The table lists electron affinity, ionisation energy and mean nearest-neighbour distance for 14 single layers. All values were calculated with PBEsol in SIESTA.

| crystal | electron affinity (eV) | ionisation energy (eV) | mean nearest-neighbour distance (Å) |
|---|---|---|---|
| BN | 1.50 | 6.0 | 1.456 |
| BiBr3 | 4.27 | 7.2 | 2.889 |
| Mg4I5Br3 | 2.70 | 6.4 | 2.798 |
| CdPO3 | 6.13 | 7.8 | 1.730 |
| MgO | 1.34 | 4.7 | 1.998 |
| ZrS2 | 5.41 | 6.4 | 2.554 |
| PdTe2 | 3.88 | 5.1 | 2.620 |
| SnSe | 3.55 | 4.4 | 2.734 |
| Zn2Br3Cl | 3.23 | 7.0 | 2.559 |
| GaS | 3.60 | 6.2 | 2.348 |
| Ge2TeSe | 3.43 | 4.3 | 2.630 |
| NiSbS3 | 4.68 | 4.8 | 2.342 |
| Si3C5 | 3.62 | 5.0 | 1.619 |
| Mg4I3Br5 | 2.42 | 6.4 | 2.752 |

For BiBr3 the mean nearest-neighbour distance is 2.889 Å, the largest value here. For BN it is 1.456 Å, the smallest value. The ionisation energy does not follow the mean nearest-neighbour distance in any clear way in these data. GaS and NiSbS3 have nearly the same mean nearest-neighbour distance, 2.348 Å and 2.342 Å. Their ionisation energies differ clearly: 6.2 eV against 4.8 eV.